# Crystals of space group P4mm: lattice parameter a and effective electron mass

We calculated the lattice parameter a and effective electron mass of 10 crystals of space group P4mm. The method was rVV10, and the program was the unnamed code.

\begin{tabular}{lrr}
\hline
crystal & a (Å) & electron mass (mₑ) \\
\hline
MgSnO2 & 3.90 & 0.53 \\
ZnSnO2 & 3.92 & 0.34 \\
GeSn3O4 & 3.83 & 0.29 \\
Ca2TiSnO6 & 3.81 & 0.44 \\
Ge3Sn5O8 & 3.80 & 0.30 \\
HfGe3Sn2O9 & 4.06 & 0.51 \\
SrSnO2 & 4.21 & 0.73 \\
CaSnO2 & 4.02 & 0.41 \\
Ca2GeSnF8 & 4.23 & 0.72 \\
HfTi2Ge3O9 & 3.86 & 0.43 \\
\hline
\end{tabular}

In this table, lattice parameter a and effective electron mass mostly rise together. A few crystals may depart from this. Compare ZnSnO2 with Ca2TiSnO6. The lattice parameter a is 3.92 Å for ZnSnO2 and 3.81 Å for Ca2TiSnO6. The effective electron mass, however, is 0.34 mₑ for ZnSnO2 and 0.44 mₑ for Ca2TiSnO6, so that of ZnSnO2 is smaller.